## Crystals of space group P4/m: lattice parameter a and density

The table below lists the lattice parameter a and density of 11 crystals of space group P4/m, which we calculate with MACE-MPA-0+D3(BJ) in MACE. Keep in mind that the calculations do not tell us which of these crystals can be made. Some of them exist only on paper.

| crystal | a (Å) | density (g/cm³) |
|---|---|---|
| Sr2HfPbO6 | 5.8210 | 7.61 |
| Sr4ZrHf3O12 | 5.7578 | 7.03 |
| Sr2HfSnO6 | 5.7180 | 6.96 |
| Sr2ZrHfO6 | 5.7711 | 6.44 |
| Sr4ZrHf2TiO12 | 5.6975 | 6.44 |
| Sr2HfTiO6 | 5.6199 | 6.42 |
| Sr4Zr3HfO12 | 5.7855 | 5.88 |
| Sr2ZrSnO6 | 5.7457 | 5.78 |
| Na2TaNbO6 | 5.5085 | 5.71 |
| Li2TaPO6 | 5.0250 | 5.55 |
| Sr2ZrTiO6 | 5.6403 | 5.21 |

For density, the values run between 5.21 g/cm³ for Sr2ZrTiO6 and 7.61 g/cm³ for Sr2HfPbO6. Most crystals that have a larger lattice parameter a also show a higher density.

One departure is seen for Sr4Zr3HfO12, whose lattice parameter a of 5.7855 Å is larger than the 5.7180 Å of Sr2HfSnO6, while its density of 5.88 g/cm³ is lower than the 6.96 g/cm³ of Sr2HfSnO6. For the 7 crystals that contain hafnium, the mean density is 6.68 g/cm³. For all others it is 5.56 g/cm³.